For 8 crystals that contain hafnium, we calculated the Young's modulus, volume per atom and formation energy with SevenNet-l3i5, using SevenNet. The results are collected in the table below.

| crystal | Young's modulus (GPa) | volume per atom (Å³) | formation energy (eV/atom) |
|---|---|---|---|
| Hf2TiNb2C5 (R3m) | 416 | 11.6 | −0.81 |
| Zr2HfCN2 (Immm) | 328 | 12.4 | −1.51 |
| ZrHfTiN3 (Imm2) | 326 | 11.3 | −1.73 |
| HfNb2N3 (C2/m) | 236 | 11.3 | −1.23 |
| Hf4AlN3 (P6_3/mmc) | 185 | 13.9 | −1.46 |
| HfCoSi2 (Pmma) | 165 | 15.1 | −0.46 |
| HfSnPb2O6 (R3m) | 163 | 14.5 | −1.98 |
| Sc3ZrHf4Si4Ge4 (Cm) | 131 | 18.3 | −0.78 |

The values of the Young's modulus span a range between Sc3ZrHf4Si4Ge4, at 131 GPa, and Hf2TiNb2C5, at 416 GPa. A higher Young's modulus is mostly accompanied by a smaller volume per atom in this set, though not in every case. An example that departs from the trend is Zr2HfCN2. Its Young's modulus of 328 GPa lies above the 236 GPa of HfNb2N3, yet its volume per atom is larger: 12.4 Å³ against 11.3 Å³.